## Copper-doped crystals: calculated maximum atomic spin moment and substitution energy

The table gives the maximum atomic spin moment and substitution energy calculated for 13 copper-doped crystals. The calculations were performed with Quantum ESPRESSO 7.5 at the PBEsol level.

| crystal | crystal structure | defect | max. spin moment of an atom (μB) | substitution energy (eV) |
|---|---|---|---|---|
| FeCo | CsCl type | Cu-doped, cell of 32 atoms | 2.754 | 0.7 |
| Fe3Pt | Cu3Au type | Cu-doped, cell of 32 atoms | 2.651 | 0.8 |
| Ba2CoWO6 | Fm-3m | Cu-doped, cell of 40 atoms | 2.592 | 0.8 |
| CoNi3O4 | P2/m | Cu-doped, cell of 32 atoms | 2.248 | 0.3 |
| AlCo2Ni | I4/mmm | Cu-doped, cell of 32 atoms | 1.238 | 0.5 |
| Mg2ZnO3 | P-3m1 | Cu-doped, cell of 24 atoms | 0.622 | 2.3 |
| ScZnAlO4 | R3m | Cu-doped, cell of 28 atoms | 0.585 | 2.7 |
| ZnCdO2 | P3m1 | Cu-doped, −0.75% biaxial strain in the (0001) plane, cell of 36 atoms | 0.568 | 2.6 |
| Zn3CdO4 | P3m1 | Cu-doped, cell of 32 atoms | 0.555 | 2.6 |
| BaTi2PbO6 | I4mm | Cu-doped, cell of 40 atoms | 0.553 | 2.4 |
| BeCo | CsCl type | Cu-doped, cell of 32 atoms | 0.469 | 1.9 |
| Mg2SiSnN4 | I-4 | Cu-doped, cell of 32 atoms | 0.452 | 3.6 |
| ZrHfO4 | P-4m2 | Cu-doped, cell of 24 atoms | 0.346 | 11.5 |

- The smallest maximum atomic spin moment is obtained for Cu-doped ZrHfO4, with 0.346 μB, and the largest for Cu-doped FeCo, with 2.754 μB.
- In most cases, the substitution energy is lower where the maximum atomic spin moment is larger.
- Contrary to this tendency, Cu-doped ScZnAlO4 has a larger maximum atomic spin moment than Cu-doped BeCo (0.585 μB against 0.469 μB), while its substitution energy is higher (2.7 eV against 1.9 eV).
- A mean maximum atomic spin moment of 1.860 μB is obtained for the 5 crystals that contain cobalt, and one of 0.791 μB for the remaining crystals.